### Crystals of space group P-6m2: elastic constant C44, Young's modulus and minimum optical phonon frequency

The calculations used PBEsol as implemented in SIESTA. They were carried out for 13 crystals of space group P-6m2. The table gives the resulting elastic constant C44, Young's modulus and minimum optical phonon frequency.

| crystal | C44 (GPa) | Young's modulus (GPa) | min. optical phonon at Γ (cm⁻¹) |
|---|---|---|---|
| RbBa2PCl2 | 11.8 | 32.40 | 38.95 |
| Ga2CO | 101.2 | 176.97 | 53.03 |
| Ba3SeS2 | 27.1 | 58.37 | 54.52 |
| Sr2Y2P2C | 20.9 | 57.10 | 57.96 |
| BaPbP | 21.2 | 26.09 | 62.30 |
| Ca3Te2Se | 27.2 | 64.46 | 62.89 |
| AlGaIn2O6 | 98.8 | 209.13 | 86.85 |
| In2CO | 65.8 | 113.62 | 104.36 |
| Mg2TeSe | 20.8 | 64.47 | 108.99 |
| Sc2AlGaO6 | 115.3 | 238.70 | 123.34 |
| MgZnNF | 44.7 | 104.28 | 137.12 |
| HfNbN2 | 151.1 | 445.56 | 142.09 |
| HfMoN2 | 192.2 | 481.67 | 156.58 |

The table shows a tendency. A higher Young's modulus usually comes with a higher elastic constant C44. Mg2TeSe does not fit this pattern when set beside Ba3SeS2. Its Young's modulus is higher, 64.47 GPa against 58.37 GPa. Its elastic constant C44 is lower, 20.8 GPa against 27.1 GPa. No crystal in the table exceeds the elastic constant C44 of HfMoN2, which is 192.2 GPa. None falls below that of RbBa2PCl2, which is 11.8 GPa.